GPAW calculations at the r2SCAN level supplied the minimum direct gap, shear modulus, density and volume per atom of the 17 crystals that contain zinc collected here.

| crystal | structure | minimum direct gap (eV) | shear modulus (GPa) | density (g/cm³) | volume per atom (Å³) |
|---|---|---|---|---|---|
| Li2ZnSiS4 | I-4 | 3.9 | 23.4 | 2.51 | 19.44 |
| LiZnP | half-Heusler | 2.2 | 56.8 | 3.70 | 15.47 |
| MgZnSe2 | P-6m2 | 0.5 | 19.4 | 4.37 | 23.54 |
| CdZnS2 | P-4m2 | 1.9 | 24.7 | 4.52 | 22.21 |
| ZnSiSbAs | I2_12_12_1 | 0.7 | 40.8 | 4.96 | 24.29 |
| CsZn4AsP2 | P4/mmm | 0.5 | 26.5 | 5.00 | 22.05 |
| Zn4TeSe3 | P-43m | 1.6 | 29.2 | 5.42 | 23.98 |
| ZnCdSe2 | R3m | 1.2 | 20.9 | 5.45 | 25.57 |
| ZnCdSe2 | P-4m2 | 1.3 | 21.2 | 5.46 | 25.52 |
| ZnCdSe2 | I-42d | 1.4 | 21.8 | 5.47 | 25.46 |
| Zn2CdTe3 | P3m1 | 1.4 | 20.6 | 5.69 | 30.46 |
| ZnCd3Te4 | P-43m | 1.3 | 16.5 | 5.71 | 33.19 |
| ZnO | zinc blende | 1.1 | 41.9 | 5.75 | 11.76 |
| ZnHgSeS | Pmm2 | 0.5 | 20.9 | 6.46 | 24.24 |
| HgZnTe2 | P6_3mc | 0.5 | 18.2 | 6.80 | 31.81 |
| HgZnTe2 | P-4m2 | 0.6 | 18.6 | 6.81 | 31.77 |
| HgZnTe2 | P3m1 | 0.5 | 17.9 | 6.81 | 31.76 |

No other crystal in the table reaches the shear modulus of LiZnP, 56.8 GPa, and none falls below that of ZnCd3Te4, 16.5 GPa. A larger volume per atom generally goes with a lower shear modulus here, although individual crystals may not follow it. ZnSiSbAs and Li2ZnSiS4 do not fit the pattern. The volume per atom of ZnSiSbAs, 24.29 Å³, is larger than that of Li2ZnSiS4, 19.44 Å³, but its shear modulus is higher: 40.8 GPa versus 23.4 GPa. ZnCdSe2 (P-4m2) and MgZnSe2 likewise do not follow the rule. The volume per atom of ZnCdSe2 (P-4m2) is 25.52 Å³ and thus larger than that of MgZnSe2 at 23.54 Å³, whereas the shear modulus of ZnCdSe2 (P-4m2), 21.2 GPa, is higher than that of MgZnSe2, 19.4 GPa. Similar volumes per atom, 24.29 Å³ for ZnSiSbAs and 24.24 Å³ for ZnHgSeS, go here with clearly different shear moduli, 40.8 GPa and 20.9 GPa.